Density of states near the Fermi level and maximum atomic spin moment of selected films that contain tin

Calculated values of density of states near the Fermi level and maximum atomic spin moment are tabulated for 7 films that contain tin. The method is r2SCAN and the unnamed program.

<table>
<tr><th>crystal</th><th>crystal structure</th><th>film</th><th>DOS within 0.2 eV of the Fermi level (states/eV per atom)</th><th>max. spin moment of an atom (μB)</th></tr>
<tr><td>Mn5Al3Co10Sn2(110)</td><td>–</td><td>10 Å, Sn at the surface</td><td>0.5</td><td>3.3</td></tr>
<tr><td>Fe4Sn3Pb(10-11)</td><td>–</td><td>8 Å, Pb at the surface</td><td>0.5</td><td>2.9</td></tr>
<tr><td>InFe4Sn3(10-11)</td><td>–</td><td>8 Å, In at the surface</td><td>0.5</td><td>2.9</td></tr>
<tr><td>Fe4GeSn3(10-11)</td><td>–</td><td>8 Å, Ge at the surface</td><td>0.5</td><td>2.8</td></tr>
<tr><td>FeSn(10-11)</td><td>P6/mmm</td><td>5.2 Å</td><td>0.7</td><td>2.8</td></tr>
<tr><td>CoCuSn4(101)</td><td>P4/mmm</td><td>3.6 Å</td><td>0.6</td><td>1.9</td></tr>
<tr><td>Ti4GaSn(10-10)</td><td>–</td><td>8 Å, Sn at the surface</td><td>0.9</td><td>0.5</td></tr>
</table>

There is a general tendency for the density of states near the Fermi level to decrease as the maximum atomic spin moment increases. FeSn(10-11) and CoCuSn4(101) go against this: FeSn(10-11) has the larger maximum atomic spin moment (2.8 μB against 1.9 μB), yet its density of states near the Fermi level is higher (0.7 states/eV per atom against 0.6 states/eV per atom).

The maximum atomic spin moment ranges from 0.5 μB for Ti4GaSn(10-10) to 3.3 μB for Mn5Al3Co10Sn2(110). The mean maximum atomic spin moment is 2.8 μB over the 4 crystals that contain iron and 1.9 μB over the remainder.